For 11 crystals of space group P3m1 that contain sulfur we calculated the formation energy, density and maximum zone-centre phonon frequency without LO shift with PET-MAD-S 1.6, running UPET, and the results are summarised below.

```
crystal     formation energy (eV/atom)  density (g/cm³)  max. phonon at Γ, no LO shift (cm⁻¹)
Zn2Hg2SeS3                      -0.560              6.2                                   315
MgZn5Te5S                       -0.689              5.1                                   316
Zn2Hg3PbS6                      -0.485              6.3                                   322
Zn3CdS4                         -0.951              4.3                                   340
AuSbS2                           0.073              6.1                                   355
MgCd3Se2S2                      -0.992              4.6                                   359
MgZnS2                          -1.331              3.0                                   362
Ca2Zn2SeS3                      -1.463              3.1                                   364
CaZn2Cd3S6                      -1.062              4.0                                   369
Mg4TeS3                         -1.486              2.7                                   390
Cu6SeS5                         -0.282              5.0                                   435
```

Crystals with a higher density tend to have a higher formation energy as well. The tendency does not hold for Zn2Hg2SeS3 against Cu6SeS5: the density is higher for Zn2Hg2SeS3 (6.2 g/cm³ against 5.0 g/cm³), whereas its formation energy is lower (-0.560 eV/atom against -0.282 eV/atom). Zn2Hg3PbS6 and AuSbS2 go against the tendency too. Although the density of Zn2Hg3PbS6 (6.3 g/cm³) is higher than that of AuSbS2 (6.1 g/cm³), the formation energy of Zn2Hg3PbS6 (-0.485 eV/atom) is lower than that of AuSbS2 (0.073 eV/atom). Zn2Hg3PbS6 has the highest density in the table (6.3 g/cm³), and Mg4TeS3 the lowest density (2.7 g/cm³).